# Computed distance to the site's neighbours, change in volume per atom and density of states near the Fermi level of point defects in crystals that contain titanium

Unnamed-code calculations at the PBEsol level provide the distance to the site's neighbours, change in volume per atom and density of states near the Fermi level listed here for 13 point defects in crystals that contain titanium.

| crystal | crystal structure | defect | mean distance to neighbours (Å) | change in volume (%) | DOS within 0.4 eV of the Fermi level (states/eV per atom) |
|---|---|---|---|---|---|
| TiO | P-62m | 5.56% Pb | 2.37 | 4.875 | 0.22 |
| Ti3MoCN3 | Amm2 | Bi-doped, cell of 32 atoms | 2.29 | 4.124 | 0.34 |
| ZrTi3N4 | C2/m | 8.33% Pb | 2.36 | 4.457 | 0.38 |
| Ti2GaN | P6_3/mmc | 25% C | 2.08 | 1.404 | 0.42 |
| Ti2Si3Ge | C2 | Cu-doped, cell of 36 atoms | 2.63 | -0.163 | 0.43 |
| TiTaSi2 | P-6m2 | Mo-doped, cell of 36 atoms | 2.77 | -0.448 | 0.51 |
| TiWO4 | Imm2 | Al-doped, cell of 24 atoms | 1.85 | 8.445 | 0.58 |
| Ti2In5 | P4/mbm | 25% Zr | 3.06 | 2.566 | 0.64 |
| Ti10Si3Ge3 | P-62m | Al-doped, cell of 32 atoms | 2.75 | 0.814 | 0.72 |
| Ti2Pd | I4/mmm | Nb-doped, cell of 27 atoms | 2.93 | 0.601 | 0.80 |
| Ti5Sn3 | P6_3/mcm | Pb-doped, cell of 32 atoms | 2.93 | 0.426 | 0.93 |
| Ti3Au | Pm-3n | Hf-doped, cell of 32 atoms | 2.97 | 1.007 | 1.08 |
| Ti | hcp | 3.12% Sr | 3.03 | 2.667 | 1.29 |

With 3.06 Å, Ti2In5 with 25% Zr has the largest distance to the site's neighbours listed, while Al-doped TiWO4 has the smallest at 1.85 Å. The table shows a tendency for a larger distance to the site's neighbours to go along with a higher density of states near the Fermi level. Not every pair follows this. For TiO with 5.56% Pb, the distance to the site's neighbours is larger than for Al-doped TiWO4 (2.37 Å against 1.85 Å), but the density of states near the Fermi level is lower (0.22 states/eV per atom against 0.58 states/eV per atom). The comparison of Ti2In5 with 25% Zr with Pb-doped Ti5Sn3 gives one more exception. Here Ti2In5 with 25% Zr shows the larger distance to the site's neighbours, 3.06 Å against 2.93 Å, whereas its density of states near the Fermi level of 0.64 states/eV per atom is lower than the value of 0.93 states/eV per atom for Pb-doped Ti5Sn3.